Data set on crystals of space group P-3m1 that contain gallium: band gaps

In the table, 19 crystals of space group P-3m1 that contain gallium are listed together with their band gaps, obtained from PBE calculations performed in FLEUR. These calculations start from structures relaxed with a different method, PBEsol. The column of mean atomic mass is given for reference and follows from the formula alone.

| crystal | mean atomic mass (u) | band gap (eV) |
|---|---|---|
| Cs2LiGaF6 | 46 | 6.56 |
| Al2GaN3 | 28 | 2.89 |
| LuScGa2O6 | 46 | 2.68 |
| ScGa2InO6 | 40 | 2.21 |
| YGa2InO6 | 44 | 1.99 |
| Cs2LiGaH6 | 35 | 1.75 |
| AlGa2N3 | 35 | 1.68 |
| LiGaS2 | 35 | 1.46 |
| YGa2N3 | 45 | 1.18 |
| Ga2InBiO6 | 56 | 0.93 |
| Sc2GaN3 | 34 | 0.79 |
| GaInCu2O4 | 47 | 0.50 |
| La2ScGa9 | 79 | 0.00 |
| Al2GaInSe6 | 71 | 0.00 |
| CaAl2Ga2 | 47 | 0.00 |
| Ga3Ag2 | 85 | 0.00 |
| GaAg3 | 98 | 0.00 |
| Mn3Ga2Co6Sn | 65 | 0.00 |
| Ga3Ni2 | 65 | 0.00 |

A mean band gap of 3.26 eV is obtained for the 3 crystals that contain lithium, compared with 0.93 eV for the others. An inverse relation between mean atomic mass and band gap is observed: a higher mean atomic mass mostly goes with a smaller band gap. A counterexample is Cs2LiGaF6, whose mean atomic mass (46 u) is higher than that of Sc2GaN3 (34 u) but whose band gap (6.56 eV) is larger than the value for Sc2GaN3 (0.79 eV).

A tendency of PBE to give band gaps smaller than measured ones is to be expected.